### Crystals that contain vanadium: density of states near the Fermi level and Fermi velocity

The table lists the density of states near the Fermi level and Fermi velocity of 10 crystals that contain vanadium, calculated with LDA in FLEUR. Prior to these calculations, all structures were relaxed with PBE. The mean atomic mass is not a result of the calculations but follows directly from the chemical formula.

| crystal | structure | mean atomic mass (u) | DOS within 0.2 eV of the Fermi level (states/eV per atom) | mean Fermi velocity (×10⁵ m/s) |
|---|---|---|---|---|
| VB2 | P6/mmm | 24 | 0.42 | 4.8 |
| NaVS2 | R3m | 35 | 1.09 | 0.8 |
| VMnP2 | P-3m1 | 42 | 0.82 | 2.4 |
| NbVC2 | R-3m | 42 | 0.44 | 4.8 |
| VMoN2 | P4/mmm | 44 | 0.87 | 3.8 |
| VGe2B | R3m | 52 | 0.90 | 2.0 |
| VMn | CsCl type | 53 | 0.39 | 4.8 |
| HfVN2 | P4/mmm | 64 | 0.80 | 4.1 |
| TaVN | P3m1 | 82 | 0.49 | 4.6 |
| TaV | Cmmm | 116 | 1.72 | 4.0 |

The density of states near the Fermi level ranges from 0.39 states/eV per atom for VMn to 1.72 states/eV per atom for TaV. Fermi velocity and density of states near the Fermi level are negatively correlated in this set: crystals whose Fermi velocity is higher mostly have a lower density of states near the Fermi level. One exception concerns TaV and VMnP2. The Fermi velocity is higher for TaV (4.0 ×10⁵ m/s) than for VMnP2 (2.4 ×10⁵ m/s), whereas the density of states near the Fermi level is higher for TaV (1.72 states/eV per atom) than for VMnP2 (0.82 states/eV per atom).